# Calculated Fermi velocity and volume per atom for crystals with the rock-salt structure

The table below holds calculated values of Fermi velocity and volume per atom for 10 crystals with the rock-salt structure. All of them come from r2SCAN-L runs in VASP 6.6.1.

| crystal | mean Fermi velocity (×10⁵ m/s) | volume per atom (Å³) |
|---|---|---|
| TaO | 7.8 | 11.31 |
| ZrN | 9.9 | 12.10 |
| HgS | 4.8 | 21.55 |
| TaGe | 5.8 | 18.07 |
| CdO | 2.0 | 13.32 |
| GaSe | 9.0 | 20.84 |
| TaC | 9.4 | 11.20 |
| InTe | 8.6 | 30.68 |
| PdTe | 9.4 | 21.94 |
| AlP | 6.1 | 15.95 |

Across these crystals, the volume per atom does not follow the Fermi velocity in any clear way. Of all entries, InTe reaches the largest volume per atom (30.68 Å³), while TaC stays at the smallest (11.20 Å³). The mean volume per atom is 13.53 Å³ for the 3 crystals that contain tantalum and 19.48 Å³ for all others.